**Mean nearest-neighbour distance and band gap of single layers: calculated values**

Listed below are 13 single layers with their mean nearest-neighbour distance and band gap. These are calculated values, obtained with RPBE in VASP.

\begin{tabular}{lrr}
\hline
crystal & mean nearest-neighbour distance (Å) & band gap (eV) \\
\hline
C & 1.430 & 0.0 \\
CuO & 1.972 & 0.0 \\
GeSnO2 & 2.026 & 2.2 \\
Zr2BrN2Cl & 2.399 & 1.8 \\
Ga2SeS & 2.453 & 1.9 \\
Mo2TeS3 & 2.472 & 1.3 \\
MoTeS & 2.544 & 0.9 \\
WTeSe & 2.634 & 1.3 \\
GeSnSe2 & 2.644 & 1.3 \\
SnSeS & 2.677 & 1.0 \\
CaCdCl4 & 2.736 & 4.0 \\
WTe2 & 2.755 & 1.0 \\
BiSb3Se6 & 2.779 & 0.7 \\
\hline
\end{tabular}

The mean nearest-neighbour distance ranges from 1.430 Å for C to 2.779 Å for BiSb3Se6. The band gap does not follow the mean nearest-neighbour distance in any clear way here. For CaCdCl4 and BiSb3Se6, the mean nearest-neighbour distance hardly differs (2.736 Å against 2.779 Å), while the band gap differs clearly (4.0 eV against 0.7 eV).